## Crystals of three elements: calculated volume per atom, density and band gap

We computed the volume per atom, density and band gap of 9 crystals of three elements with PBE+U in GPAW. The values are listed below. The column with the mean atomic mass contains no calculated values. These follow from the formula of each crystal.

```
crystal               volume per atom (Å³)  density (g/cm³)  mean atomic mass (u)  band gap (eV)
ZrTaF6 (Fm-3m)                      18.128             4.42                  48.3           0.00
CuClF (half-Heusler)                14.939             4.37                  39.3           0.00
MnPbO4 (Cmmm)                       12.204             7.40                  54.4           0.00
ZrNbF6 (Fm-3m)                      18.083             3.42                  37.3           0.00
GaCuS2 (P6_3/mmc)                   20.104             4.08                  49.3           0.87
CdCoF4 (Cmmm)                       14.036             4.88                  41.2           2.09
ZnCdF4 (Cmmm)                       13.968             5.03                  42.3           2.96
ZrVF6 (Fm-3m)                       17.657             3.01                  32.0           3.13
PbClF (half-Heusler)                24.012             6.03                  87.2           3.77
```

The density ranges from 3.01 g/cm³ for ZrVF6 to 7.40 g/cm³ for MnPbO4. Looking down the table, one sees that the mean atomic mass mostly follows the density: crystals with a higher density usually have a higher mean atomic mass. The trend does not hold for CdCoF4 and GaCuS2. Although CdCoF4 has the higher density of the two (4.88 g/cm³ against 4.08 g/cm³), its mean atomic mass is lower than that of GaCuS2 (41.2 u against 49.3 u). GaCuS2 is less dense than CdCoF4 despite its heavier atoms. The reason is the volume per atom, 20.104 Å³ compared with 14.036 Å³, and because density is mean atomic mass divided by this volume, nothing else is needed to explain it. The series ZrVF6 3.01 g/cm³, ZrNbF6 3.42 g/cm³, ZrTaF6 4.42 g/cm³ differs in a single element, taken from successive rows of one group, and the density grows steadily along it. For the 3 crystals that contain zirconium, the mean density comes to 3.62 g/cm³. The other crystals give a mean of 5.30 g/cm³.